## Crystals of three elements compared by volume per atom, formation energy and density

Calculations with PBEsol in GPAW give the volume per atom, formation energy and density of the 13 crystals of three elements collected in the table.

```
crystal,structure,volume per atom (Å³),formation energy (eV/atom),density (g/cm³)
Zn3FeC4,Immm,9.783,0.758,6.37
Cu3SbP,P-6m2,18.441,0.201,6.18
CdCuSi,Fmmm,15.697,0.163,7.20
Ge2SnTe3,P1,27.628,-0.150,6.48
CoIrGe2,P2_1,13.408,-0.241,12.27
Al2SbAs,F-43m,25.960,-0.241,4.01
Li2AgBi,F-43m,19.073,-0.379,7.20
Ca2Sn3Pb3,P-4m2,27.215,-0.408,8.07
ZrTi7Si8,Pmmm,14.562,-0.607,4.64
Sr2PdPt3,R-3m,19.540,-0.770,12.28
RbCaAs,P4/nmm,34.130,-0.844,3.25
YAuSe2,P3m1,26.019,-0.999,7.08
BaRuO3,cubic perovskite,12.583,-1.826,7.56
```

No crystal in the table exceeds Sr2PdPt3 in density, which reaches 12.28 g/cm³ there, and none falls below RbCaAs, at 3.25 g/cm³. The density and the volume per atom of these crystals do not appear to be related in any clear way.

To obtain the density, divide the mean atomic mass in u by the volume per atom in Å³, then multiply by 1.6605 to convert to g/cm³. CdCuSi and YAuSe2 have nearly the same density (7.20 g/cm³ and 7.08 g/cm³), but clearly different volume per atom (15.697 Å³ and 26.019 Å³).